Here are the distance to the site's neighbours, substitution energy and change in volume per atom for 9 point defects in crystals that contain silicon. All values were calculated with MACE-MPA-0, using MACE 0.3.16.

\begin{tabular}{lrrrrr}
\hline
crystal & crystal structure & defect & mean distance to neighbours (Å) & substitution energy (eV) & change in volume (\%) \\
\hline
SiSn & P3m1 & As-doped, cell of 24 atoms & 2.56 & -0.080 & -1.9 \\
Si7Ge & Cm & Co-doped, cell of 32 atoms & 2.23 & 1.101 & -1.0 \\
TiSiC2 & P6\_3mc & N-doped, cell of 32 atoms & 1.92 & -3.096 & -1.0 \\
SiGe5 & C2/m & Ga-doped, cell of 24 atoms & 2.45 & 0.116 & 0.1 \\
Si2GeN4 & Imma & O-doped, cell of 28 atoms & 2.02 & -1.770 & 0.9 \\
SiGe2 & Imma & Bi-doped, cell of 30 atoms & 2.68 & 1.070 & 2.1 \\
Ge2SiN4 & Cc & In-doped, cell of 28 atoms & 2.13 & 1.582 & 2.9 \\
SrSiO3 & cubic perovskite & Sn-doped, cell of 40 atoms & 2.02 & 3.083 & 4.6 \\
Si2GeC & P3m1 & P-doped, cell of 36 atoms & 2.33 & -0.559 & 5.7 \\
\hline
\end{tabular}

Comparing the substitution energy with the distance to the site's neighbours, there is no clear relation between them for this set of crystals. Bi-doped SiGe2 has the largest distance to the site's neighbours in the table, 2.68 Å, and N-doped TiSiC2 the smallest, 1.92 Å.